**Table of crystals of space group R-3m with Fermi velocity, density and volume per atom**

For 8 crystals of space group R-3m I calculated the Fermi velocity, density and volume per atom with AM05, using VASP 6.6.1, and collected the results in the table below. Unlike the other columns, the mean atomic mass is simply worked out from the formula.

```
crystal  mean Fermi velocity (×10⁵ m/s)  density (g/cm³)  mean atomic mass (u)  volume per atom (Å³)
AgPt                              8.541             16.2                 151.5                  15.5
GaInP2                            7.045              5.6                  61.6                  18.3
AlInP2                            5.809              4.7                  50.9                  18.1
CoPd                              3.532             10.8                  82.7                  12.7
PdRuO2                            3.385              8.9                  59.9                  11.1
PdIrO2                            3.194             11.1                  82.7                  12.4
Ti2AsC                            3.057              5.8                  45.7                  13.1
CoNiO2                            2.018              6.7                  37.4                   9.3
```

On the whole, Fermi velocity and volume per atom rise together here. Where the Fermi velocity is higher, the volume per atom is usually larger as well. Compare PdRuO2 with Ti2AsC. Although PdRuO2 has the higher Fermi velocity, 3.385 ×10⁵ m/s against 3.057 ×10⁵ m/s, its volume per atom of 11.1 Å³ is smaller than that of Ti2AsC, 13.1 Å³. The highest Fermi velocity in the table belongs to AgPt (8.541 ×10⁵ m/s). The lowest belongs to CoNiO2 (2.018 ×10⁵ m/s).